Crystals that contain barium: density, formation energy and volume per atom

The data set covers 16 crystals that contain barium. Their density, formation energy and volume per atom are computed values, from SevenNet-l3i5+D3(BJ) calculations run in SevenNet. The mean atomic mass is not a calculated result. It follows directly from the chemical formula.

<table>
<tr><th>crystal</th><th>mean atomic mass (u)</th><th>density (g/cm³)</th><th>formation energy (eV/atom)</th><th>volume per atom (Å³)</th></tr>
<tr><td>BaAgBi (P6_3/mmc)</td><td>151.39</td><td>7.8</td><td>-0.6574</td><td>32.4</td></tr>
<tr><td>BaPbO2 (Pmc2_1)</td><td>94.13</td><td>7.7</td><td>-1.9192</td><td>20.2</td></tr>
<tr><td>Ba3PbO4 (Amm2)</td><td>85.40</td><td>6.8</td><td>-2.2834</td><td>21.0</td></tr>
<tr><td>BaSnO2 (P2_1/c)</td><td>72.01</td><td>6.0</td><td>-2.0938</td><td>19.8</td></tr>
<tr><td>Ba2LaSbO6 (Fm-3m)</td><td>63.13</td><td>6.4</td><td>-2.7247</td><td>16.4</td></tr>
<tr><td>Ba2HfTiO6 (P4mm)</td><td>59.70</td><td>7.1</td><td>-3.3257</td><td>13.9</td></tr>
<tr><td>BaSrCl2F2 (Imma)</td><td>55.64</td><td>4.2</td><td>-3.4154</td><td>21.8</td></tr>
<tr><td>BaSrHfTiO6 (Pmm2)</td><td>54.73</td><td>6.7</td><td>-3.3289</td><td>13.5</td></tr>
<tr><td>Ba2ZrTiO6 (Fm-3m)</td><td>50.97</td><td>6.1</td><td>-3.2543</td><td>13.9</td></tr>
<tr><td>Ba2ZrTiO6 (Amm2)</td><td>50.97</td><td>5.9</td><td>-3.2480</td><td>14.3</td></tr>
<tr><td>BaSr2Nb2O8 (R3m)</td><td>48.18</td><td>4.8</td><td>-2.8590</td><td>16.6</td></tr>
<tr><td>BaH2 (Pnma)</td><td>46.45</td><td>4.3</td><td>-0.5634</td><td>18.1</td></tr>
<tr><td>Ba2SrTi3O9 (P4mm)</td><td>43.32</td><td>5.7</td><td>-3.1991</td><td>12.7</td></tr>
<tr><td>BaSrTi2O6 (Imm2)</td><td>41.67</td><td>5.5</td><td>-3.2022</td><td>12.6</td></tr>
<tr><td>BaGaBO3F2 (P6_3/m)</td><td>37.98</td><td>5.0</td><td>-2.8775</td><td>12.7</td></tr>
<tr><td>BaCaTi2O6 (Imm2)</td><td>36.91</td><td>5.0</td><td>-3.1669</td><td>12.2</td></tr>
</table>

At 7.8 g/cm³, the density of BaAgBi is the highest in the table, whereas that of BaSrCl2F2, at 4.2 g/cm³, is the lowest. As a rule, though not without exception, a higher mean atomic mass is accompanied by a higher density in this set. The trend does not hold for BaSrCl2F2 and Ba2SrTi3O9. Although BaSrCl2F2 has the higher mean atomic mass of the two (55.64 u versus 43.32 u), its density of 4.2 g/cm³ is lower than that of Ba2SrTi3O9 (5.7 g/cm³). BaSrCl2F2 is less dense than Ba2SrTi3O9 although its atoms are heavier, because they take up more room: 21.8 Å³ per atom against 12.7 Å³. The same holds for BaSnO2 compared with BaSrHfTiO6: although the mean atomic mass of BaSnO2 (72.01 u) is higher than that of BaSrHfTiO6 (54.73 u), the density of BaSnO2 is lower, at 6.0 g/cm³ against 6.7 g/cm³. Although the atoms of BaSnO2 are heavier than those of BaSrHfTiO6, each occupies more space (19.8 Å³ against 13.5 Å³), and this is why BaSnO2 has the lower density.